LDA calculations in VASP give the density and lattice parameter a of the 8 crystals of the CsCl type listed here. The mean atomic mass follows directly from each formula.

```
crystal,density (g/cm³),a (Å),mean atomic mass (u)
RbCl,3.69,3.789,60
MgW,10.79,3.176,104
PbO,12.13,3.126,112
MgTl,8.39,3.564,114
TiOs,14.05,3.044,119
PbS,8.96,3.540,120
HfZn,12.11,3.222,122
PbSe,9.60,3.671,143
```

Density and lattice parameter a tend to move in opposite directions, a higher density mostly paired with a smaller lattice parameter a. Exceptions exist. For HfZn, the density is 12.11 g/cm³ and the lattice parameter a 3.222 Å, for MgW they are 10.79 g/cm³ and 3.176 Å, so the density of HfZn is higher while its lattice parameter a is larger. At 3.789 Å, the lattice parameter a of RbCl is the largest in the table. At 3.044 Å, that of TiOs is the smallest. In the series PbO 3.126 Å, PbS 3.540 Å, PbSe 3.671 Å, one element moves down its group and the lattice parameter a rises at each step.